## Computed distance to the site's neighbours and maximum atomic spin moment of selected point defects in crystals that contain sulfur

Listed below are the distance to the site's neighbours and maximum atomic spin moment of 9 point defects in crystals that contain sulfur. All values were calculated at the r2SCAN+D3(BJ) level, with VASP 6.6.1 used throughout.

\begin{tabular}{lrrrr}
\hline
crystal & crystal structure & defect & mean distance to neighbours (Å) & max. spin moment of an atom (μB) \\
\hline
BiSBr & Pnma & Cd-doped, cell of 24 atoms & 2.770 & 0.38 \\
WS2 & P6\_3/mmc & Ru-doped, cell of 24 atoms & 2.389 & 0.84 \\
Sn4SeS7 & Cm & 7.14\% As & 2.724 & 0.27 \\
Sn3Se4S2 & P-3m1 & 12.5\% P & 2.590 & 0.28 \\
Sn2Se3S & P2/m & P-doped, cell of 24 atoms & 2.590 & 0.29 \\
HgS & P3\_221 & Bi-doped, cell of 24 atoms & 2.731 & 0.32 \\
SiS2 & CdI2 type & Fe-doped, cell of 27 atoms & 2.293 & 2.01 \\
WMoSeS3 & Cm & Fe-doped, cell of 24 atoms & 2.366 & 2.38 \\
WMoSe2S2 & P-6m2 & 25\% Fe & 2.365 & 2.48 \\
\hline
\end{tabular}

Of all entries, Cd-doped BiSBr has the largest distance to the site's neighbours and Fe-doped SiS2 the smallest, with 2.770 Å and 2.293 Å respectively. A tendency is observed for the maximum atomic spin moment to be smaller where the distance to the site's neighbours is larger. Not every pair fits. For Cd-doped BiSBr the distance to the site's neighbours is 2.770 Å and the maximum atomic spin moment is 0.38 μB. For Sn3Se4S2 with 12.5% P they are 2.590 Å and 0.28 μB. The maximum atomic spin moment of Cd-doped BiSBr is larger, although its distance to the site's neighbours is larger. For the 3 entries that contain tungsten, the distance to the site's neighbours averages 2.373 Å. The remaining entries average 2.616 Å.